## Calculated Fermi velocity, density, density of states near the Fermi level and bulk modulus of elemental crystals

We look at the Fermi velocity, density, density of states near the Fermi level and bulk modulus of 8 elemental crystals. The numbers are calculated, not measured. The method is PBEsol, and the program is VASP.

| crystal | mean Fermi velocity (×10⁵ m/s) | density (g/cm³) | DOS within 0.2 eV of the Fermi level (states/eV per atom) | bulk modulus (GPa) |
|---|---|---|---|---|
| Rh (R-3m) | 4.10 | 12.632 | 1.49 | 296 |
| Rb (I4/mmm) | 7.35 | 1.650 | 0.88 | 3 |
| Sb (P6/mmm) | 15.33 | 7.252 | 0.55 | 65 |
| Ge (Pm-3m) | 14.24 | 6.362 | 0.46 | 79 |
| Se (Pmma) | 11.29 | 5.946 | 0.50 | 49 |
| Cs (bcc) | 5.36 | 2.035 | 1.27 | 2 |
| Na (C2/m) | 10.02 | 1.076 | 0.47 | 8 |
| Ag (P6_3/mmc) | 13.53 | 10.751 | 0.27 | 118 |

A higher density usually means a higher bulk modulus in this table. The link is a tendency, not an exact one. An exception appears with Cs and Na. Of the two, Cs has the higher density: 2.035 g/cm³ versus 1.076 g/cm³. Its bulk modulus, however, is lower: 2 GPa versus 8 GPa. The range of the bulk modulus runs from 2 GPa for Cs to 296 GPa for Rh.